We consider 16 crystals that contain aluminium. Their densities of states near the Fermi level were computed in FLEUR at the PW91 level and are listed below. A prior relaxation with PBEsol provided the crystal structures. One column differs in kind. The mean atomic mass follows from the formula and is not a calculated result.

```
crystal,structure,DOS within 0.2 eV of the Fermi level (states/eV per atom),mean atomic mass (u)
Nb3AlPtMo3,Pmm2,1.14,98.6
Al4Co3Ni,R3,0.74,42.9
TiAl2,Cmcm,0.72,33.9
AlRh,P3m1,0.69,64.9
Ti2Al5Ag,P2,0.65,42.3
Ti2Al5Ni,P2,0.61,36.2
Ti2Al5Pt,P2,0.57,53.2
Al6CoRu3,P3m1,0.50,52.4
Al2W3,C2/m,0.40,121.1
Al5NiRh2,Pmm2,0.39,49.9
Al2Cu,Cmmm,0.35,39.2
Sc2AlSb3,P-6m2,0.32,80.4
Al4NiAg3,R3,0.28,61.3
AlCu6Ge,Pmm2,0.28,60.1
Al4NiCu3,R3,0.25,44.7
AlAgO3,cubic perovskite,0.24,36.6
```

- For these crystals, the mean atomic mass and the density of states near the Fermi level appear to be unrelated.
- The density of states near the Fermi level spans a range from 0.24 states/eV per atom for AlAgO3 to 1.14 states/eV per atom for Nb3AlPtMo3.
- Take Ti2Al5Ni, with a mean atomic mass of 36.2 u, and AlAgO3, with 36.6 u. The two are close. The density of states near the Fermi level, at 0.61 states/eV per atom and 0.24 states/eV per atom, is not.